The following values of minimum direct gaps for 14 crystals that contain antimony are calculated, not measured. The calculations used LDA (VWN) as implemented in FLEUR. Before these calculations, the structures had been relaxed using PBE+D3(BJ). Unlike the other columns, the mean atomic mass is fixed by the formula and was not calculated.

```
crystal           mean atomic mass (u)  minimum direct gap (eV)
Sb2S3 (C2/m)                     67.94                    0.749
CuBiSbCl (P3m1)                 107.43                    0.498
AgSbCl4 (C2/m)                   61.91                    1.515
SbAsTeSe2 (R3m)                  96.44                    0.253
BiSbTeSe2 (P2/m)                123.26                    0.232
Sb2Te2Se (R3m)                  115.54                    0.193
BiSbTeSe2 (R3m)                 123.26                    0.266
SbSBr (Pnma)                     77.91                    1.684
SbBrO (P4/nmm)                   72.55                    1.886
SbAsTe2S (R3m)                   96.79                    0.319
ScSbTeSe2 (P2/m)                 90.45                    0.849
BiSbS3 (P2_1/m)                  85.38                    0.371
BiSbS3 (R3m)                     85.38                    0.282
AlSbTeSe2 (R3m)                  86.86                    0.451
```

As a rule, though not always, a larger minimum direct gap comes with a lower mean atomic mass. CuBiSbCl and BiSbS3 (R3m) run against this trend. The minimum direct gap of CuBiSbCl is larger (0.498 eV versus 0.282 eV), while its mean atomic mass is higher (107.43 u versus 85.38 u).